Volume per atom and density for a set of crystals of two elements

For 8 crystals of two elements, the table gives volume per atom and density as calculated with PBE in VASP 6.6.1. Mean atomic masses are taken from the formulas, not from the calculations.

| crystal | volume per atom (Å³) | density (g/cm³) | mean atomic mass (u) |
|---|---|---|---|
| PtSe2 (I4/mmm) | 20.31 | 9.6 | 117.67 |
| BiTe3 (Cmcm) | 34.12 | 7.2 | 147.94 |
| Li3Zn2 (Cmmm) | 17.21 | 2.9 | 30.32 |
| ZnS3 (P6_3/mcm) | 17.35 | 3.9 | 40.39 |
| Ti2In (antifluorite) | 22.24 | 5.2 | 70.18 |
| YbSe4 (Pm-3m) | 30.64 | 5.3 | 97.79 |
| W3Mo2 (Fmmm) | 15.99 | 15.4 | 148.68 |
| CuF2 (CdI2 type) | 14.11 | 4.0 | 33.85 |

The highest density in the table belongs to W3Mo2, 15.4 g/cm³, the lowest to Li3Zn2, 2.9 g/cm³. Density and mean atomic mass tend to rise together, with a higher density mostly paired with a higher mean atomic mass.

Against this tendency, PtSe2 has a higher density than BiTe3 (9.6 g/cm³ against 7.2 g/cm³) and yet a lower mean atomic mass (117.67 u against 147.94 u). With more room per atom (34.12 Å³ against 20.31 Å³), BiTe3 ends up less dense than PtSe2, even though its atoms are heavier.

PBE tends to overestimate volumes slightly and hence underestimate densities.